### Table of outward shift of the neighbours and maximum gap near the Fermi level for hydrogen vacancies

For 7 hydrogen vacancies, outward shift of the neighbours and maximum gap near the Fermi level were calculated with PBEsol using GPAW 26.7.0. The results are listed below.

```
crystal  crystal structure                                                                defect  mean outward shift of neighbours (Å)  max. gap near the Fermi level (eV)
GeH                      –                                    H vacancy, sheet, cell of 35 atoms                                −0.808                               1.158
LiSrH3    cubic perovskite                                           H vacancy, cell of 39 atoms                                 0.012                               0.897
CsCaH3    cubic perovskite                                           H vacancy, cell of 39 atoms                                 0.029                               2.371
LiH                   R-3m  H vacancy, −2.4% biaxial strain in the (111) plane, cell of 53 atoms                                 0.043                               1.648
Cs2HF                 R-3m                                           H vacancy, cell of 27 atoms                                 0.103                               2.455
CsRb3H4              Pm-3m                   H vacancy (next to 2 Cs and 4 Rb), cell of 31 atoms                                 0.111                               1.859
CsKMnH6              F-43m                                           H vacancy, cell of 35 atoms                                 0.197                               1.063
```

The H vacancy in Cs2HF has the largest maximum gap near the Fermi level, 2.455 eV, and the H vacancy in LiSrH3 the smallest, 0.897 eV. The data show no consistent pattern between maximum gap near the Fermi level and outward shift of the neighbours. Mean maximum gap near the Fermi level is 1.937 eV for the 4 crystals that contain caesium and 1.234 eV for the rest.